Poisson's ratio and mean nearest-neighbour distance across crystals of space group I4/mmm

The table below lists Poisson's ratio and mean nearest-neighbour distance for 12 crystals of space group I4/mmm. All values were calculated with PET-OMAD-S in UPET 0.3.1.

| crystal | Poisson's ratio | mean nearest-neighbour distance (Å) |
|---|---|---|
| W2Ge3 | 0.319 | 2.656 |
| YNi2Si2 | 0.288 | 2.429 |
| CsO2 | 0.383 | 1.852 |
| HfTa3C4 | 0.267 | 2.229 |
| Ca2As | 0.195 | 2.978 |
| Y3InN4 | 0.234 | 2.383 |
| Be2Pd3 | 0.310 | 2.376 |
| Ta8Au | 0.381 | 2.834 |
| Hf2Hg | 0.392 | 3.031 |
| AlAg8 | 0.348 | 2.822 |
| BaFe2As2 | 0.277 | 2.508 |
| K2Na3Cl5 | 0.264 | 2.815 |

The mean nearest-neighbour distance of Hf2Hg is the largest here, 3.031 Å. The mean nearest-neighbour distance of CsO2 is the smallest, 1.852 Å. In this set, the mean nearest-neighbour distance doesn't follow the Poisson's ratio in any clear direction. CsO2 has a Poisson's ratio of 0.383 and Ta8Au one of 0.381, nearly the same. The mean nearest-neighbour distance is 1.852 Å for CsO2 but 2.834 Å for Ta8Au.